The table below lists the density and volume per atom of 15 crystals of space group R-3m, which we calculate with PET-MAD-S 1.6 in UPET. Unlike the other values, the mean atomic mass follows directly from the formula.

```
crystal     mean atomic mass (u)  density (g/cm³)  volume per atom (Å³)
MgZrH6                      15.2             3.73                   6.8
LiTiO2                      21.7             4.02                   9.0
Li2Co3SbO8                  31.5             5.43                   9.6
GaCuO2                      41.3             6.29                  10.9
Y3Sc4N7                     38.9             5.07                  12.7
CdCN2                       38.1             4.80                  13.2
BaMgF4                      39.6             4.45                  14.8
NiRuGe4                     75.0             7.79                  16.0
Ta2Nb3P5                    79.5             8.04                  16.4
Ag4AsCl                     90.3             7.43                  20.2
ZrTiSe4                     75.8             5.97                  21.1
ZrHfSe4                     97.6             7.27                  22.3
Sr2IN                       79.0             4.85                  27.0
CsLuS2                      93.0             5.59                  27.6
SrHg2As2                   127.7             7.45                  28.5
```

The table places Ta2Nb3P5 at one end of the density range, with 8.04 g/cm³, and MgZrH6 at the other, with 3.73 g/cm³. The table shows a tendency for density and mean atomic mass to rise together. One departure is seen for NiRuGe4, whose density of 7.79 g/cm³ is higher than the 5.59 g/cm³ of CsLuS2, while its mean atomic mass of 75.0 u is lower than the 93.0 u of CsLuS2. With a volume per atom of 27.6 Å³ against 16.0 Å³, CsLuS2 spreads its mass over more space than NiRuGe4 does. That is why it is less dense even with the heavier atoms. The tendency also fails for Li2Co3SbO8 and BaMgF4. Li2Co3SbO8 reaches a higher density than BaMgF4, 5.43 g/cm³ against 4.45 g/cm³, and still ends up with a lower mean atomic mass: 31.5 u compared with 39.6 u. A larger volume per atom explains why BaMgF4 falls behind Li2Co3SbO8 in density despite heavier atoms. The volumes per atom are 14.8 Å³ for BaMgF4 and 9.6 Å³ for Li2Co3SbO8.